**Notes on minimum direct gaps in crystals that contain tungsten**

Calculated minimum direct gaps for 7 crystals that contain tungsten (PBE, GPAW). The crystal structures used here come from relaxations done with rVV10. The column of mean atomic mass was worked out from the formulae, not calculated.

```
crystal,structure,mean atomic mass (u),minimum direct gap (eV)
WMoO6,Pmn2_1,47.0,2.001
W2SeS3,P3m1,90.5,1.251
W3MoSe8,P-6m2,106.6,1.121
WSe2,P6_3/mmc,113.9,1.399
WMo3Te8,Pmm2,124.4,0.826
WTeSe,P6_3mc,130.1,1.195
W2Te3Se,P3m1,138.2,0.528
```

Most crystals with a larger minimum direct gap have a lower mean atomic mass, but the trend is not strict. The trend fails for WSe2 and W2SeS3. Although the minimum direct gap of WSe2 is larger (1.399 eV, against 1.251 eV), its mean atomic mass is higher, at 113.9 u against 90.5 u.